The table lists 13 crystals that contain chromium with their formation energy and degree of spin polarisation near the Fermi level. Every value comes from my LDA calculations in GPAW. These results don't show which of the crystals can be made. Some of them exist only on paper.

| crystal | structure | formation energy (eV/atom) | degree of spin polarisation (%) |
|---|---|---|---|
| VCrO4 | Cmmm | −2.46 | 70.2 |
| MnCrGa2 | Heusler | 0.07 | 53.3 |
| MnCrAl2 | Heusler | −0.04 | 51.9 |
| Cr3Te | Fm-3m | 0.41 | 45.7 |
| TaCrC2 | R-3m | −0.24 | 43.0 |
| CrPt5 | Cmmm | −0.14 | 38.6 |
| TaNbCrC3 | P3m1 | −0.37 | 38.2 |
| Cr2AlBi | P2_1 | 0.50 | 30.9 |
| MnCrGe2 | Heusler | 0.10 | 26.1 |
| TaNbCrC3 | I4mm | −0.35 | 23.8 |
| Cr3Fe2 | C2/m | 0.06 | 16.5 |
| HfTi2CrN4 | P2/m | −1.73 | 11.5 |
| CrCu5 | Cmmm | 0.22 | 6.2 |

Degree of spin polarisation near the Fermi level and formation energy don't seem to be connected here in any obvious way. The degree of spin polarisation near the Fermi level ranges from 6.2 % for CrCu5 up to 70.2 % for VCrO4.